For 17 crystals that contain lithium, the density and formation energy were calculated with MACE-MPA-0, using MACE 0.3.16, and are listed in the table. Unlike the other columns, the mean atomic mass is taken from the formula, not calculated.

| crystal | structure | density (g/cm³) | formation energy (eV/atom) | mean atomic mass (u) |
|---|---|---|---|---|
| LiMg3Au2 | P-3m1 | 7.3 | -0.53 | 79 |
| Li8Ag4Bi3Sb | P-43m | 6.6 | -0.39 | 77 |
| NaLiBi2O6 | Cmmm | 6.6 | -1.21 | 54 |
| Li2ZnGeO4 | C2/m | 4.8 | -1.88 | 27 |
| BaLiCuO2 | P-4m2 | 4.8 | -1.72 | 48 |
| LiCuO2 | R-3m | 4.8 | -1.15 | 26 |
| Li2AlRhO4 | P-3m1 | 3.8 | -1.87 | 26 |
| BaLi2O2 | I4_1/amd | 3.7 | -2.01 | 37 |
| Li2NbSbO6 | Amm2 | 3.6 | -2.08 | 32 |
| Li3AlGa2O6 | P31m | 3.6 | -2.20 | 24 |
| RbLiNb2S6 | R32 | 3.6 | -0.84 | 47 |
| Li7AgO4 | P-43m | 3.1 | -1.59 | 18 |
| Li7AgO4 | R-3m | 2.3 | -1.45 | 18 |
| Na3Li5O4 | P-43m | 2.1 | -1.56 | 14 |
| KNa2LiO2 | I4mm | 2.0 | -1.34 | 21 |
| Li10PNCl4 | Pm | 1.6 | -1.18 | 16 |
| Li2S | antifluorite | 1.6 | -1.34 | 15 |

Crystals with a higher density tend to have a higher mean atomic mass as well. For LiCuO2 and RbLiNb2S6, the relation is reversed. The density of LiCuO2 is higher (4.8 g/cm³ against 3.6 g/cm³), but its mean atomic mass is lower (26 u against 47 u). Although the atoms of RbLiNb2S6 are heavier than those of LiCuO2, RbLiNb2S6 is less dense. Its volume per atom of 21.96 Å³, compared with 8.92 Å³, more than offsets the extra mass.